Sheets that contain molybdenum: mean nearest-neighbour distance, layer spacing and minimum direct gap

For 16 sheets that contain molybdenum the mean nearest-neighbour distance, layer spacing and minimum direct gap were computed with PBE+D3(BJ), using GPAW 26.7.0, and the results are listed below.

```
crystal	form	mean nearest-neighbour distance (Å)	layer spacing (Å)	minimum direct gap (eV)
MoTeSe	turned 180°, Se over Te	2.595	7.2483	0.8
MoAsF	2 layers	2.312	6.0752	0.9
Mo2TeSe3	2 layers	2.558	6.5321	1.0
MoTe2	turned 180°, Te over a hollow	2.712	6.9963	1.2
WMoSe4	3 layers	2.530	6.3923	1.2
W2Mo2TeSe7	2 layers	2.544	6.4718	1.3
WMoSe3S	2 layers	2.469	6.3044	1.3
Mo4Se7S	2 layers	2.484	6.3251	1.4
W2Mo2SeS7	2 layers	2.413	6.1154	1.4
Mo4Se5S3	2 layers	2.452	6.2785	1.4
WMo3S8	2 layers	2.402	6.0351	1.5
WMoS4	4 layers	2.403	6.1025	1.5
MoSeS	4 layers	2.445	6.1652	1.6
W2MoS6	2 layers	2.405	6.0532	1.6
MoS2	turned 180°, S over S	2.401	6.6301	1.8
ZrMoTeO8	2 layers	1.809	6.3205	3.2
```

The mean nearest-neighbour distance and the minimum direct gap broadly run in opposite directions here. A larger mean nearest-neighbour distance usually means a smaller minimum direct gap, though not in every case. Mo4Se7S goes against this. Its mean nearest-neighbour distance is larger than that of MoAsF (2.484 Å against 2.312 Å), yet its minimum direct gap is larger (1.4 eV against 0.9 eV). Looking at the minimum direct gap, the range runs from 0.8 eV for MoTeSe up to 3.2 eV for ZrMoTeO8.